**Results for crystals that contain strontium: formation energy, mean nearest-neighbour distance and band gap**

The table below lists the formation energy, mean nearest-neighbour distance and band gap of 11 crystals that contain strontium, as they were calculated with LDA in the unnamed code. The mean atomic mass was derived from the formula of each crystal rather than from the calculations.

\begin{tabular}{lrrrrr}
\hline
crystal & structure & formation energy (eV/atom) & mean nearest-neighbour distance (Å) & mean atomic mass (u) & band gap (eV) \\
\hline
SrNbAsS6 & P312 & -0.8333 & 2.4331 & 49.76 & 0.00 \\
SrTiNiAs2 & I-4m2 & -0.9428 & 2.5841 & 68.80 & 0.00 \\
Sr3ZnFe2O6 & P4/mmm & -2.2392 & 2.0711 & 44.66 & 0.00 \\
SrNbSbS6 & P312 & -0.9130 & 2.4857 & 54.96 & 0.00 \\
Sr3Fe2CuO6 & P4/mmm & -2.1804 & 2.0512 & 44.51 & 0.00 \\
SrNbPS6 & P312 & -0.9090 & 2.3275 & 44.87 & 0.00 \\
SrMg2 & P6\_3/mmc & -0.1173 & 3.2701 & 45.41 & 0.00 \\
Sr2ZrTiO6 & I4/m & -3.5928 & 2.0755 & 41.03 & 2.76 \\
SrEuTi2O6 & I-42m & -3.5687 & 2.0504 & 43.13 & 0.00 \\
SrBiAsO6 & P312 & -1.8529 & 1.9439 & 51.95 & 1.78 \\
SrNbBiS6 & P312 & -0.8398 & 2.5185 & 64.65 & 0.00 \\
\hline
\end{tabular}

The formation energy ranged from −3.5928 eV/atom for Sr2ZrTiO6 to −0.1173 eV/atom for SrMg2. Where the formation energy was higher, the mean nearest-neighbour distance was mostly larger too. One exception was SrBiAsO6: its formation energy was higher than that of Sr2ZrTiO6 (−1.8529 eV/atom against −3.5928 eV/atom), yet its mean nearest-neighbour distance, 1.9439 Å, was smaller than the 2.0755 Å of Sr2ZrTiO6. The tendency was likewise broken by SrNbAsS6 when set beside SrTiNiAs2. Its formation energy was higher, −0.8333 eV/atom as opposed to −0.9428 eV/atom for SrTiNiAs2, while its mean nearest-neighbour distance was smaller, 2.4331 Å as opposed to 2.5841 Å. Crystals that contain oxygen, of which there were 5, had a mean formation energy of −2.6868 eV/atom, compared with −0.7592 eV/atom for all others. No consistent rise or fall of the formation energy appeared in the series SrNbPS6 −0.9090 eV/atom, SrNbAsS6 −0.8333 eV/atom, SrNbSbS6 −0.9130 eV/atom, SrNbBiS6 −0.8398 eV/atom, although only one element changed, down its group.